The table lists densities of states near the Fermi level for 16 crystals of space group Amm2, calculated with PBEsol in GPAW 26.7.0. Before these runs, all structures were relaxed using PBE. The mean atomic mass is not a calculated result. It follows from the formula.

| crystal | mean atomic mass (u) | DOS within 0.2 eV of the Fermi level (states/eV per atom) |
|---|---|---|
| Mg4SiGe3 | 42.9 | 0.366 |
| In4AsN3 | 72.0 | 0.125 |
| In3AuAs3P | 99.6 | 0.354 |
| Ti3VCN3 | 31.1 | 0.427 |
| Cu3TeC | 66.0 | 0.523 |
| Ni5CuBi2 | 96.9 | 1.024 |
| CaZrGa2Pb2 | 114.2 | 0.552 |
| TiNbSi4 | 42.2 | 0.441 |
| BaCu2PbO4 | 67.0 | 0.188 |
| W2Si3Ge | 87.4 | 0.128 |
| Cd3NiS4 | 65.5 | 0.431 |
| Zn3GaPt3Sn | 121.2 | 0.310 |
| BaCaCu2O4 | 46.1 | 0.187 |
| HfTiSi4 | 56.4 | 0.239 |
| Cu3CS | 46.9 | 0.532 |
| TiWSi4 | 57.3 | 0.560 |

In this set, the mean atomic mass does not follow the density of states near the Fermi level in any clear way. With almost equal density of states near the Fermi level, 0.552 states/eV per atom for CaZrGa2Pb2 and 0.560 states/eV per atom for TiWSi4, the two still differ clearly in mean atomic mass, at 114.2 u and 57.3 u. Of all entries, Ni5CuBi2 has the highest density of states near the Fermi level at 1.024 states/eV per atom, while In4AsN3 has the lowest at 0.125 states/eV per atom.